Computed mean nearest-neighbour distance, band gap and electron affinity of selected films with (001) faces

This table collects calculated mean nearest-neighbour distance, band gap and electron affinity for 17 films with (001) faces. All values come from PBE calculations carried out in SIESTA 5.4.2.

```
crystal           crystal structure                    film  mean nearest-neighbour distance (Å)  band gap (eV)  electron affinity (eV)
CsI(001)                  rock salt                  11.7 Å                                 3.85            4.1                   0.986
InCl(001)                         –  9 Å, In at the surface                                 2.87            2.0                   3.233
InAgCl2(001)                      –  9 Å, Ag at the surface                                 2.69            2.2                   3.883
InAuCl2(001)                      –  9 Å, Au at the surface                                 2.47            2.5                   3.836
ScN(001)                  rock salt                   6.8 Å                                 2.20            0.2                   3.063
Ta3In3Se4O8(001)                  –  8 Å, Se at the surface                                 2.11            0.4                   5.569
MgZn2O3(001)                   Immm                  13.5 Å                                 2.11            0.8                   4.591
HfO2(001)                  I4_1/amd                   5.3 Å                                 2.07            3.9                   1.683
ZrO2(001)                  P4_2/mnm                   8.1 Å                                 2.02            2.9                   2.003
ZnSnO3(001)                    C2/m                  12.0 Å                                 1.99            1.3                   6.238
TaInO4(001)                       –   8 Å, O at the surface                                 1.95            2.3                   4.222
ZrTiO4(001)                    P2/c                   7.6 Å                                 1.93            2.5                   3.474
Ge2Sn3O10(001)                    –  8 Å, Ge at the surface                                 1.93            0.3                   6.910
Ta2ZnO6(001)                     C2                  17.5 Å                                 1.88            3.9                   1.933
TaAlO4(001)                    C2/m                   6.2 Å                                 1.88            4.3                   2.550
TiO2(001)                  P4_2/mnm                   7.4 Å                                 1.88            1.5                   3.894
LiO2(001)                      Pnnm                   5.3 Å                                 1.56            0.3                   4.238
```

The electron affinity is largest for Ge2Sn3O10(001) and smallest for CsI(001), the two values being 6.910 eV and 0.986 eV. There is a general tendency for the band gap to be smaller in crystals with a larger electron affinity.

Compared with ScN(001), TaInO4(001) has the larger electron affinity (4.222 eV against 3.063 eV) and yet the larger band gap (2.3 eV against 0.2 eV). With an electron affinity of 4.222 eV, TaInO4(001) nearly matches LiO2(001) (4.238 eV). Its band gap of 2.3 eV, however, is clearly different from the 0.3 eV of LiO2(001).